# Results: work function, density of states near the Fermi level and surface energy for films with (10-10) faces

Below are the work function, density of states near the Fermi level and surface energy for 12 films with (10-10) faces. All values are my own calculations, done with PBEsol in SIESTA.

```
crystal          crystal structure    film  work function (eV)  DOS within 0.2 eV of the Fermi level (states/eV per atom)  surface energy (J/m²)
SiC(10-10)               NiAs type   7.4 Å                5.97                                                        0.5                    3.4
K2RhF6(10-10)                P-3m1  14.8 Å                5.20                                                        0.8                    0.3
CoNiAs2(10-10)               P-3m1   9.4 Å                4.87                                                        0.6                    1.2
MoN(10-10)                P6_3/mmc  12.3 Å                4.71                                                        0.5                    2.4
Ru(10-10)                      hcp   9.3 Å                4.63                                                        1.3                    3.6
Mn3CrTe4(10-10)              P-3m1   7.1 Å                4.49                                                        0.7                    0.7
CoPdSn2(10-10)               P-3m1   3.4 Å                4.24                                                        1.3                    1.4
Mo3P2C(10-10)                  R32   4.7 Å                4.19                                                        0.7                    2.5
CoCuSn2(10-10)               P-3m1  13.8 Å                4.16                                                        0.7                    1.4
SrIn2(10-10)              P6_3/mmc   8.7 Å                4.07                                                        0.8                    1.1
NbN(10-10)               NiAs type  10.3 Å                3.14                                                        0.5                    2.7
ZrTiN2(10-10)                 R-3m   3.6 Å                2.24                                                        0.7                    3.0
```

Set side by side, the surface energies and work functions of these crystals show no clear pattern.